Calculated density, lattice parameter b, band gap and mean nearest-neighbour distance of crystals of space group P2 that contain oxygen

Here you find 7 crystals of space group P2 that contain oxygen with their density, lattice parameter b, band gap and mean nearest-neighbour distance, each calculated with PBE in VASP.

| crystal | density (g/cm³) | b (Å) | band gap (eV) | mean nearest-neighbour distance (Å) |
|---|---|---|---|---|
| Co2WTeO8 | 6.883 | 5.72 | 0.000 | 1.93 |
| ZrHf2MoO8 | 6.660 | 5.67 | 0.000 | 2.05 |
| HfTiVMoO8 | 5.559 | 5.51 | 0.000 | 1.97 |
| ZnCdW2O8 | 7.553 | 5.97 | 2.923 | 1.91 |
| TaNbAl2O8 | 6.114 | 5.51 | 3.256 | 1.91 |
| HfSiSnO6 | 3.811 | 6.36 | 3.373 | 1.77 |
| HfSiO4 | 4.046 | 5.61 | 4.793 | 1.72 |

In general, a larger band gap goes with a smaller mean nearest-neighbour distance in this table.